## Data set of mean nearest-neighbour distance, Poisson's ratio, bulk modulus and density for crystals of two elements

Each row of the table is one of 10 crystals of two elements, and the columns give the mean nearest-neighbour distance, Poisson's ratio, bulk modulus and density. All values come from calculations with PBE+D4, run in VASP 6.6.1.

```json
[
  {"crystal": "CsI (rock salt)", "mean nearest-neighbour distance (Å)": 3.8635, "Poisson's ratio": 0.31, "bulk modulus (GPa)": 9.6, "density (g/cm³)": 3.7},
  {"crystal": "CsBr (rock salt)", "mean nearest-neighbour distance (Å)": 3.6500, "Poisson's ratio": 0.30, "bulk modulus (GPa)": 11.6, "density (g/cm³)": 3.6},
  {"crystal": "MgI2 (CdI2 type)", "mean nearest-neighbour distance (Å)": 2.9131, "Poisson's ratio": 0.25, "bulk modulus (GPa)": 17.7, "density (g/cm³)": 4.6},
  {"crystal": "MgBr2 (CdI2 type)", "mean nearest-neighbour distance (Å)": 2.6741, "Poisson's ratio": 0.26, "bulk modulus (GPa)": 19.4, "density (g/cm³)": 3.8},
  {"crystal": "MgCl2 (CdI2 type)", "mean nearest-neighbour distance (Å)": 2.5033, "Poisson's ratio": 0.26, "bulk modulus (GPa)": 20.6, "density (g/cm³)": 2.4},
  {"crystal": "AlSb (zinc blende)", "mean nearest-neighbour distance (Å)": 2.6647, "Poisson's ratio": 0.27, "bulk modulus (GPa)": 55.0, "density (g/cm³)": 4.2},
  {"crystal": "GaAs (wurtzite)", "mean nearest-neighbour distance (Å)": 2.4498, "Poisson's ratio": 0.25, "bulk modulus (GPa)": 69.6, "density (g/cm³)": 5.3},
  {"crystal": "GaAs (zinc blende)", "mean nearest-neighbour distance (Å)": 2.4527, "Poisson's ratio": 0.25, "bulk modulus (GPa)": 69.8, "density (g/cm³)": 5.3},
  {"crystal": "AlAs (wurtzite)", "mean nearest-neighbour distance (Å)": 2.4523, "Poisson's ratio": 0.28, "bulk modulus (GPa)": 73.6, "density (g/cm³)": 3.7},
  {"crystal": "GaP (zinc blende)", "mean nearest-neighbour distance (Å)": 2.3522, "Poisson's ratio": 0.24, "bulk modulus (GPa)": 85.9, "density (g/cm³)": 4.2}
]
```

The highest Poisson's ratio in the table belongs to CsI, at 0.31. The lowest belongs to GaP, at 0.24. Looking at the Poisson's ratio and the density side by side, one tends to fall as the other rises. Compare CsI with MgCl2. Although CsI has the higher Poisson's ratio (0.31, against 0.26 for MgCl2), its density of 3.7 g/cm³ is higher than the 2.4 g/cm³ of MgCl2. The mean Poisson's ratio is 0.25 for the 3 crystals that contain gallium and 0.28 for all the others.